## Data on density of states near the Fermi level and work function for films with (010) faces

The table lists the density of states near the Fermi level and work function of 9 films with (010) faces, calculated with BLYP in SIESTA. The structures used here were obtained from an earlier relaxation with PBEsol.

<table>
<tr><th>crystal</th><th>crystal structure</th><th>film</th><th>DOS within 0.2 eV of the Fermi level (states/eV per atom)</th><th>work function (eV)</th></tr>
<tr><td>PdPtGe2(010)</td><td>Pmc2_1</td><td>6.1 Å</td><td>0.48</td><td>4.421</td></tr>
<tr><td>NiCu2Pt(010)</td><td>Cm</td><td>4.0 Å</td><td>0.93</td><td>4.160</td></tr>
<tr><td>TiSi2(010)</td><td>Fddd</td><td>10.2 Å</td><td>0.57</td><td>4.076</td></tr>
<tr><td>FeNiPd(010)</td><td>Imm2</td><td>5.3 Å</td><td>1.16</td><td>4.007</td></tr>
<tr><td>TiPdSi2(010)</td><td>P2_1/m</td><td>7.0 Å</td><td>0.59</td><td>3.983</td></tr>
<tr><td>ZrP2(010)</td><td>Pnma</td><td>5.2 Å</td><td>0.24</td><td>3.584</td></tr>
<tr><td>LaPt2SiGe(010)</td><td>–</td><td>11 Å, La at the surface</td><td>0.45</td><td>3.462</td></tr>
<tr><td>Ta2WMoN4(010)</td><td>Cm</td><td>4.6 Å</td><td>0.36</td><td>2.973</td></tr>
<tr><td>HfTi2CN2(010)</td><td>Imm2</td><td>6.5 Å</td><td>0.35</td><td>2.524</td></tr>
</table>

PdPtGe2(010) has the largest work function in the table at 4.421 eV, while HfTi2CN2(010) has the smallest at 2.524 eV. In most cases, the work function is larger where the density of states near the Fermi level is higher. FeNiPd(010) departs from this trend: its density of states near the Fermi level of 1.16 states/eV per atom exceeds the 0.48 states/eV per atom of PdPtGe2(010), yet its work function of 4.007 eV is smaller than the 4.421 eV of PdPtGe2(010). Averaged over the 3 crystals that contain palladium, the work function is 4.137 eV. The remaining crystals average 3.463 eV.